Crystals of space group I-42m that contain phosphorus: elastic constant C11, estimated Vickers hardness and lattice parameter a

Below are the elastic constant C11, estimated Vickers hardness and lattice parameter a of 7 crystals of space group I-42m that contain phosphorus. All values come from GFN1-xTB calculations run in tblite 0.8.0.

```
crystal,C11 (GPa),estimated Vickers hardness (GPa),a (Å)
In4SbP3,80,2.8,6.088
Al4AsP3,101,5.4,5.557
InB3P4,185,9.4,4.962
Al4SbAsP2,97,4.5,5.629
B4AsP3,297,20.1,4.610
Ga4SbAsP2,93,4.8,5.801
Ga4SbAs2P,87,4.4,5.827
```

Where the estimated Vickers hardness is higher, the lattice parameter a is usually smaller. The trend does not hold for Ga4SbAsP2 and Al4SbAsP2. Although Ga4SbAsP2 has the higher estimated Vickers hardness (4.8 GPa against 4.5 GPa), its lattice parameter a is larger: 5.801 Å against 5.629 Å. For the rest of the table the mean estimated Vickers hardness is 11.6 GPa, whereas the 4 crystals that contain antimony average 4.1 GPa.